**Results for crystals that contain germanium: densities of states near the Fermi level**

The table lists the densities of states near the Fermi level of 7 crystals that contain germanium, calculated with HISS in the unnamed code. The structures used here come from an earlier relaxation with r2SCAN. The mean atomic mass follows directly from the composition and is not a calculated quantity.

| crystal | DOS within 0.2 eV of the Fermi level (states/eV per atom) | mean atomic mass (u) |
|---|---|---|
| Mo2Si3Ge (Amm2) | 0.048 | 58 |
| TaWSi2Ge2 (Cmmm) | 0.184 | 94 |
| Pt4GeTe5 (R-3m) | 0.382 | 149 |
| WSiGe (F222) | 0.291 | 95 |
| ScRuGe (P-62m) | 0.103 | 73 |
| CaCo2Ge2 (I4/mmm) | 0.203 | 61 |
| WMoSi2Ge2 (Cmmm) | 0.051 | 80 |

The density of states near the Fermi level ranges from 0.048 states/eV per atom for Mo2Si3Ge to 0.382 states/eV per atom for Pt4GeTe5. Where the density of states near the Fermi level is higher, the mean atomic mass is usually higher too. CaCo2Ge2 and WMoSi2Ge2 do not follow this: CaCo2Ge2 has the higher density of states near the Fermi level (0.203 states/eV per atom against 0.051 states/eV per atom), but its mean atomic mass is lower (61 u against 80 u).